**Calculated formation energy, density of states near the Fermi level and volume per atom for crystals that contain boron**

The following 10 crystals that contain boron were calculated with rVV10 in VASP. The table gives their formation energy, density of states near the Fermi level and volume per atom.

| crystal | structure | formation energy (eV/atom) | DOS within 0.2 eV of the Fermi level (states/eV per atom) | volume per atom (Å³) |
|---|---|---|---|---|
| GaBAs2 | P-6m2 | 0.652 | 0.11 | 23.8 |
| AlBAs2 | P-3m1 | 0.184 | 0.38 | 18.9 |
| AlBAs2 | P3m1 | 0.245 | 0.32 | 18.1 |
| GaB3Sb2N2 | Pmm2 | 0.499 | 0.12 | 16.0 |
| AlBTeC | P3m1 | 0.455 | 0.28 | 15.9 |
| AlBP2 | P3m1 | 0.006 | 0.30 | 15.4 |
| CoNi2PtB2 | Fmm2 | -0.113 | 0.66 | 9.9 |
| ScBN2 | C2/m | -1.179 | 0.13 | 9.5 |
| MnCoNi2B2 | Fmm2 | -0.212 | 0.87 | 9.0 |
| FeCoNi2B2 | Fmm2 | -0.194 | 0.96 | 8.9 |

As a rule, the formation energy rises as the volume per atom rises, although individual crystals deviate. AlBAs2 (P-3m1) is an exception to this: its volume per atom is larger than that of GaB3Sb2N2 (18.9 Å³ against 16.0 Å³), yet its formation energy is lower (0.184 eV/atom against 0.499 eV/atom). The volume per atom ranges from 8.9 Å³ for FeCoNi2B2 to 23.8 Å³ for GaBAs2. Splitting the table, the 3 crystals that contain arsenic give a mean volume per atom of 20.3 Å³ and the others a mean of 12.1 Å³. Not every crystal here is known to be makeable. Some exist only on paper, and calculations of this kind do not settle the question.